A data brief on point defects in crystals that contain silicon: substitution energy, change in volume per atom and density of states near the Fermi level

Listed here are 12 point defects in crystals that contain silicon together with their substitution energy, change in volume per atom and density of states near the Fermi level. The values come from PBEsol calculations run in GPAW.

| crystal | crystal structure | defect | substitution energy (eV) | change in volume (%) | DOS within 0.4 eV of the Fermi level (states/eV per atom) |
|---|---|---|---|---|---|
| Si6Ge5C | P3m1 | V-doped, cell of 36 atoms | 2.58 | 0.23 | 0.17 |
| CoNi3Si2 | Pmc2_1 | Sb-doped, cell of 24 atoms | 2.11 | 3.54 | 0.52 |
| Mo3Si | Pm-3n | As-doped, cell of 32 atoms | 1.14 | 0.33 | 0.49 |
| HfTi3Si8 | Amm2 | As-doped, cell of 36 atoms | 0.66 | 0.63 | 0.33 |
| Si4Ge2SnC3 | R3m | Ga-doped, cell of 30 atoms | 0.23 | 0.00 | 0.18 |
| SiGe2Pb | P-4m2 | As-doped, cell of 32 atoms | 0.22 | 0.49 | 0.17 |
| Si7Ge | R3 | Ga-doped, cell of 32 atoms | 0.18 | 0.00 | 0.14 |
| Si3GeC2 | Pmm2 | In-doped, cell of 24 atoms | 0.13 | 3.09 | 0.11 |
| Si4Ge3C | P-43m | N-doped, cell of 32 atoms | 0.00 | -4.69 | 0.16 |
| Si7Sn | P3m1 | As-doped, cell of 32 atoms | -0.17 | -1.41 | 0.14 |
| WSi2 | I4/mmm | Ta-doped, −0.5% biaxial strain in the (001) plane, cell of 27 atoms | -0.17 | 0.53 | 0.17 |
| Si3Ge4C | R3m | Ga-doped, cell of 32 atoms | -0.79 | 0.36 | 0.12 |

- The substitution energy is highest for V-doped Si6Ge5C and lowest for Ga-doped Si3Ge4C, with values of 2.58 eV and -0.79 eV.
- On the whole, the substitution energy and the density of states near the Fermi level rise together: a higher substitution energy mostly goes with a higher density of states near the Fermi level.
- Compare Ga-doped Si7Ge with Ta-doped WSi2: the substitution energy is 0.18 eV for Ga-doped Si7Ge and -0.17 eV for Ta-doped WSi2, so Ga-doped Si7Ge has the higher substitution energy. Its density of states near the Fermi level, however, is lower, 0.14 states/eV per atom against 0.17 states/eV per atom.

Defect energies are given for neutral defects, with atoms exchanged with the pure elements.